### Table of outward shift of the neighbours and maximum shift of a host atom for point defects in crystals that contain indium

This entry collects outward shift of the neighbours and maximum shift of a host atom of 13 point defects in crystals that contain indium, each obtained with PBE in VASP.

| crystal | crystal structure | defect | mean outward shift of neighbours (Å) | max. shift of a host atom (Å) |
|---|---|---|---|---|
| Al2GaInN4 | P-42m | Al-on-In antisite, cell of 32 atoms | -0.20 | 0.201 |
| Ga2InSb2P | P3m1 | P vacancy, cell of 23 atoms | -0.14 | 0.980 |
| AlIn5As4P2 | Pm | Al-on-In antisite (site 3 of 5), cell of 24 atoms | -0.13 | 0.154 |
| AlIn2Sb3 | I-4m2 | Al-on-In antisite, cell of 30 atoms | -0.13 | 0.136 |
| InAg6Sn | P4/mmm | In vacancy, cell of 31 atoms | -0.05 | 0.139 |
| Al2GaIn2Sb5 | R3m | In-on-Sb antisite (next to 3 Al and 1 In), cell of 30 atoms | -0.04 | 0.115 |
| InNi4Sb | P-6m2 | Ni vacancy (next to 2 In, 6 Ni and 3 Sb), cell of 35 atoms | -0.04 | 0.140 |
| InBi2SbTe6 | – | Te vacancy (site 6 of 6), sheet, cell of 19 atoms | -0.04 | 0.176 |
| AlGaInP3 | P3m1 | Ga-on-Al antisite, cell of 24 atoms | 0.01 | 0.013 |
| In3SbAsP | Pm | In-on-As antisite (site 1 of 2), cell of 24 atoms | 0.12 | 0.285 |
| In2AsP | P-4m2 | In-on-As antisite, cell of 32 atoms | 0.12 | 0.180 |
| Al2GaInSe6 | R3 | In-on-Al antisite (site 2 of 2), cell of 40 atoms | 0.14 | 0.173 |
| AlGaIn2As4 | Pmm2 | In-on-Al antisite, cell of 32 atoms | 0.15 | 0.151 |

Sorting by outward shift of the neighbours does not bring the maximum shifts of a host atom into any clear order.